### Films that contain copper and their computed work function and density of states near the Fermi level

For 7 films that contain copper, we calculated work function and density of states near the Fermi level with PBE as implemented in GPAW, and the results are collected below. The structures used here had already been relaxed with LDA.

| crystal | crystal structure | film | work function (eV) | DOS within 0.2 eV of the Fermi level (states/eV per atom) |
|---|---|---|---|---|
| Cu3Pt3Ge2Sn4(10-10) | – | 11 Å, Ge at the surface | 4.52 | 0.493 |
| Ni2CuAg(001) | – | 8 Å, Ag at the surface | 4.32 | 1.011 |
| Al5Cu(001) | P2/m | 13.3 Å | 4.14 | 0.379 |
| CuPtSn2(10-10) | – | 11 Å, Sn at the surface | 4.28 | 0.465 |
| CuS(001) | Cmcm | 13.2 Å | 3.02 | 0.201 |
| NiCu(001) | – | 8 Å, Cu at the surface | 4.64 | 1.233 |
| Al5Cu2(010) | P-1 | 11.3 Å | 4.21 | 0.344 |

There is a clear tendency in the table for a larger work function to come with a higher density of states near the Fermi level. The tendency does not hold for Cu3Pt3Ge2Sn4(10-10) compared with Ni2CuAg(001). Although the work function of Cu3Pt3Ge2Sn4(10-10) is larger, at 4.52 eV against 4.32 eV, its density of states near the Fermi level of 0.493 states/eV per atom is lower than the 1.011 states/eV per atom of Ni2CuAg(001). Looking at the density of states near the Fermi level, NiCu(001) sits at the top with 1.233 states/eV per atom, while CuS(001) is at the bottom with 0.201 states/eV per atom.